We calculated the distance to the site's neighbours, change in volume per atom and substitution energy of 11 point defects in crystals that contain tungsten with PET-OMAD-S+D3(BJ), using UPET. The results are summarized in the table.

```
crystal    crystal structure                      defect  mean distance to neighbours (Å)  change in volume (%)  substitution energy (eV)
WS2                 P6_3/mmc  Te-doped, cell of 24 atoms                             2.68                   3.4                      1.65
W4Se5S3                 P3m1   N-doped, cell of 36 atoms                             2.02                  -1.0                      1.58
WMo3S8                  Pmm2   P-doped, cell of 24 atoms                             2.43                  -0.2                      1.54
WSeS                    P3m1   P-doped, cell of 48 atoms                             2.44                  -0.1                      1.45
W3MoS8                  Imm2  Re-doped, cell of 24 atoms                             2.37                  -0.6                      1.25
WTeSe                  P-6m2   I-doped, cell of 24 atoms                             2.73                   1.9                      1.17
WMoSe4                 P-6m2  As-doped, cell of 24 atoms                             2.55                  -0.4                      1.06
W4SeS7                  P3m1  As-doped, cell of 48 atoms                             2.55                  -0.1                      1.03
WMoTe2Se2               P3m1   I-doped, cell of 24 atoms                             2.70                   1.9                      0.98
WMoSeS3                   Pm  Br-doped, cell of 24 atoms                             2.55                   0.2                      0.41
WMoS4                  P-6m2  Nb-doped, cell of 24 atoms                             2.42                   0.5                     -0.86
```

The largest change in volume per atom in the table belongs to Te-doped WS2, at 3.4 %, and the smallest to N-doped W4Se5S3, at -1.0 %. Crystals with a larger change in volume per atom tend to have a larger distance to the site's neighbours as well. Compare Nb-doped WMoS4 with As-doped WMoSe4: the change in volume per atom is 0.5 % for Nb-doped WMoS4 and -0.4 % for As-doped WMoSe4, so Nb-doped WMoS4 has the larger change in volume per atom. Its distance to the site's neighbours, however, is smaller, 2.42 Å against 2.55 Å. Each defect is neutral, and its energy is computed for atoms exchanged with the pure elements.